**Crystals that contain calcium: volume per atom, band gap and density**

The table lists volume per atom, band gap and density for 7 crystals that contain calcium, calculated with r2SCAN in the unnamed code. Mean atomic mass: obtained from the formula, not computed.

| crystal | volume per atom (Å³) | band gap (eV) | density (g/cm³) | mean atomic mass (u) |
|---|---|---|---|---|
| Ba2CaTeO6 (Fm-3m) | 14.87 | 4.17 | 6.0 | 53.83 |
| BaCa3F8 (Cmmm) | 14.94 | 7.19 | 3.8 | 34.13 |
| CaF3 (I4/mmm) | 11.24 | 0.00 | 3.6 | 24.27 |
| CaO (NiAs type) | 13.87 | 4.41 | 3.4 | 28.04 |
| CaO (P4/nmm) | 13.88 | 4.07 | 3.4 | 28.04 |
| CaF2 (fluorite) | 13.41 | 8.03 | 3.2 | 26.02 |
| Ca3Ti (Pm-3n) | 34.44 | 0.00 | 2.0 | 42.03 |

No clear relation between band gap and density is seen in this table.